Ionisation energy and electron affinity of films with (10-10) faces

Using HSEsol in VASP 6.6.1, the ionisation energy and electron affinity were calculated for 8 films with (10-10) faces, and the results are tabulated below. Each structure had first been relaxed with PBE.

```
crystal,crystal structure,film,ionisation energy (eV),electron affinity (eV)
AlN(10-10),wurtzite,5.4 Å,6.6,2.877
Zn3Se2S(10-10),P6_3mc,3.4 Å,6.4,3.110
Zn2SeS(10-10),P6_3mc,6.8 Å,6.4,3.786
MgTe(10-10),NiAs type,18.3 Å,6.1,4.360
ZnTe(10-10),wurtzite,11.3 Å,5.8,3.428
CaMgS2(10-10),R-3m,6.7 Å,5.7,3.032
SiC(10-10),wurtzite,"13.4 Å, H-capped",5.6,2.064
BP(10-10),wurtzite,13.9 Å,5.4,4.230
```

The electron affinity does not follow the ionisation energy in any clear way here. The ionisation energy of AlN(10-10) is the highest in the table, at 6.6 eV, and that of BP(10-10) the lowest, at 5.4 eV.